Below are calculated values of the ionisation energy and interlayer binding energy for 6 sheets that contain selenium, obtained with LDA in GPAW.

| crystal | form | ionisation energy (eV) | binding energy of the two layers (J/m²) |
|---|---|---|---|
| GaSe | parallel, Se over Se | 5.80 | 0.0656 |
| HfSeS | turned 180°, Se over Hf | 5.79 | 0.1700 |
| InSe | turned 180°, Se over a hollow | 5.72 | 0.1730 |
| WSe2 | turned 180°, Se over Se | 5.37 | 0.0885 |
| MoSe2 | turned 180°, Se over Mo | 5.31 | 0.2250 |
| Bi2Te2Se | parallel, Te over Bi | 5.30 | 0.2235 |

Across the table, the interlayer binding energy ranges from 0.0656 J/m² for GaSe to 0.2250 J/m² for MoSe2. On the whole, crystals with a higher ionisation energy tend to have a lower interlayer binding energy, although the trend is not without exceptions. HfSeS and WSe2 run against this tendency. Although the ionisation energy of HfSeS is higher, 5.79 eV as against 5.37 eV, its interlayer binding energy (0.1700 J/m²) is higher than that of WSe2 (0.0885 J/m²). A similar ionisation energy, 5.80 eV for GaSe and 5.79 eV for HfSeS, does not mean a similar interlayer binding energy here: the values are 0.0656 J/m² and 0.1700 J/m².